### Crystals of space group P2_1/m that contain sulfur: band gaps

Using GPAW at the LDA level, we obtain the band gaps for 15 crystals of space group P2_1/m that contain sulfur. The table below summarizes them. All structures enter these calculations after a prior relaxation with r2SCAN+D3(BJ). The formula of each crystal fixes its mean atomic mass, so this column is not a computed result.

| crystal | mean atomic mass (u) | band gap (eV) |
|---|---|---|
| P4S5 | 32 | 2.067 |
| ZrSeS | 67 | 0.466 |
| ReMoS4 | 68 | 0.000 |
| W2SeS3 | 90 | 0.885 |
| SnSeS | 77 | 0.623 |
| ZnSCl | 44 | 0.000 |
| Sn2SeS3 | 69 | 0.834 |
| HfS2 | 81 | 0.926 |
| MoS2 | 53 | 0.000 |
| Mo2SeS3 | 61 | 0.731 |
| WMoSe3S | 91 | 0.810 |
| HfTeS | 113 | 0.000 |
| HfSeS | 97 | 0.569 |
| TiS3 | 36 | 0.175 |
| GeSeS | 61 | 0.000 |

Across the table, the band gap and the mean atomic mass vary without a recognizable pattern.